For 17 point defects in crystals that contain indium, the table gives the distance to the site's neighbours, change in volume per atom and maximum gap near the Fermi level that VASP yields at the PBEsol level.

| crystal | crystal structure | defect | mean distance to neighbours (Å) | change in volume (%) | max. gap near the Fermi level (eV) |
|---|---|---|---|---|---|
| AlGa2In3N6 | P3m1 | Ge-doped, cell of 36 atoms | 1.8743 | −1.661 | 0.32 |
| AlGaIn2O6 | P-6m2 | 16.7% F | 1.9703 | 6.428 | 0.89 |
| ZnIn2O4 | spinel | 12.5% Ge | 1.9746 | −1.209 | 1.06 |
| Al3InN4 | Pm | 25% C | 2.0481 | 2.675 | 0.89 |
| ScIn3N4 | Pm | 6.25% C | 2.1694 | 0.583 | 0.47 |
| Sc2Ga2InN5 | R3m | Sn-doped, cell of 40 atoms | 2.1979 | 1.462 | 1.54 |
| Y3Sc2InN6 | P3m1 | Zr-doped, cell of 36 atoms | 2.2555 | 0.129 | 0.34 |
| Ga4InAs5 | I-4 | 8.33% Be | 2.2681 | −2.008 | 0.45 |
| Sc2InN3 | P-3m1 | C-doped, cell of 24 atoms | 2.2748 | 0.909 | 0.75 |
| InCuO2 | R-3m | Hg-doped, cell of 28 atoms | 2.3697 | 1.605 | 0.30 |
| AlInAsP | Pmm2 | Zn-doped, cell of 24 atoms | 2.3922 | −0.313 | 0.71 |
| Al4InAs2P3 | Imm2 | Ge-doped, cell of 30 atoms | 2.4192 | 0.218 | 0.90 |
| In2CdO4 | spinel | P-doped, cell of 28 atoms | 2.5057 | 3.598 | 0.21 |
| Al3InSbP3 | Pmm2 | Sn-doped, cell of 32 atoms | 2.5601 | 0.108 | 0.58 |
| AlIn3As2P2 | Cmm2 | S-doped, cell of 32 atoms | 2.5874 | 0.229 | 0.53 |
| ZnIn2Se4 | I-4 | Cd-doped, cell of 35 atoms | 2.6311 | −0.615 | 0.92 |
| AlIn2As3 | Imm2 | Pb-doped, cell of 30 atoms | 2.7520 | 3.208 | 0.23 |

- The table places AlGaIn2O6 with 16.7% F at the top in change in volume per atom, with 6.428 %, and Ga4InAs5 with 8.33% Be at the bottom, with −2.008 %.
- In this table, the maximum gap near the Fermi level and the change in volume per atom show no clear relation.
- The mean change in volume per atom reaches 2.606 % among the 4 crystals that contain oxygen and 0.379 % among the rest.